Density of states near the Fermi level and Fermi velocity in a set of crystals of three elements

The table covers 10 crystals of three elements. Its columns give the density of states near the Fermi level and Fermi velocity, computed with PBE in CP2K 2026.2. Structural relaxation was done first, with LDA, not with the method used for the values here.

```
crystal	DOS within 0.2 eV of the Fermi level (states/eV per atom)	mean Fermi velocity (×10⁵ m/s)
Mn2FeNi (P4/mmm)	1.30	2.8
Cr2CO (R-3m)	0.91	1.9
ZrTa2Fe (P4/mmm)	0.87	3.6
ScTa2Fe (P4/mmm)	0.86	3.5
HfTa2Fe (P4/mmm)	0.81	4.1
VBC (P-6m2)	0.62	4.4
NiSnSb2 (R3m)	0.61	5.8
VWN2 (Pmm2)	0.45	4.1
HfTiN2 (P4/mmm)	0.38	7.8
NiPtSi2 (P4mm)	0.24	5.8
```

Crystals with a higher Fermi velocity tend to have a lower density of states near the Fermi level. The rule is not strict. VBC and VWN2 break the pattern. With 4.4 ×10⁵ m/s against 4.1 ×10⁵ m/s, VBC has the higher Fermi velocity. Its density of states near the Fermi level of 0.62 states/eV per atom is higher than the 0.45 states/eV per atom of VWN2. Split the table in two. The 4 crystals that contain iron have a mean density of states near the Fermi level of 0.96 states/eV per atom. The others have a mean of 0.54 states/eV per atom.